## Point defects in crystals that contain tin: calculated outward shift of the neighbours, maximum shift of a host atom and defect formation energy

For 8 point defects in crystals that contain tin we collect here the outward shift of the neighbours, maximum shift of a host atom and defect formation energy, obtained from calculations with PBEsol in GPAW 26.7.0.

```
crystal     crystal structure                                             defect  mean outward shift of neighbours (Å)  max. shift of a host atom (Å)  defect formation energy (eV)
Si4Ge2SnC3               P3m1   Ge-on-C antisite (site 2 of 3), cell of 30 atoms                                 0.332                           0.52                          -0.4
Si6GeSn2C7               P3m1         Si vacancy (site 1 of 6), cell of 47 atoms                                 0.293                           0.34                           6.8
Si4SnC5                   R3m         Si vacancy (site 2 of 4), cell of 39 atoms                                 0.248                           0.29                           7.1
Si3SnPbC3                   –   C vacancy (site 1 of 3), sheet, cell of 31 atoms                                 0.112                           0.21                           2.3
SiSnC2                   P3m1         Sn vacancy (site 1 of 3), cell of 35 atoms                                -0.004                           0.14                           6.1
YAuSn            half-Heusler                Sn-on-Au antisite, cell of 24 atoms                                 0.112                           0.12                           3.0
Si2Ge3SnN8                 C2                Ge-on-Si antisite, cell of 28 atoms                                 0.096                           0.11                           2.4
Si4Ge7Sn                 P3m1  Si-on-Ge antisite (site 4 of 7), cell of 48 atoms                                -0.039                           0.05                           0.0
```

There is a general tendency for the maximum shift of a host atom to be larger where the outward shift of the neighbours is larger. Compare the Sn-on-Au antisite in YAuSn with the Sn vacancy in SiSnC2. Although the Sn-on-Au antisite in YAuSn has the larger outward shift of the neighbours (0.112 Å versus -0.004 Å), its maximum shift of a host atom of 0.12 Å is smaller than that of the Sn vacancy in SiSnC2, which is 0.14 Å. In this set, no crystal exceeds the Ge-on-C antisite in Si4Ge2SnC3 in outward shift of the neighbours (0.332 Å), and none falls below the Si-on-Ge antisite in Si4Ge7Sn (-0.039 Å).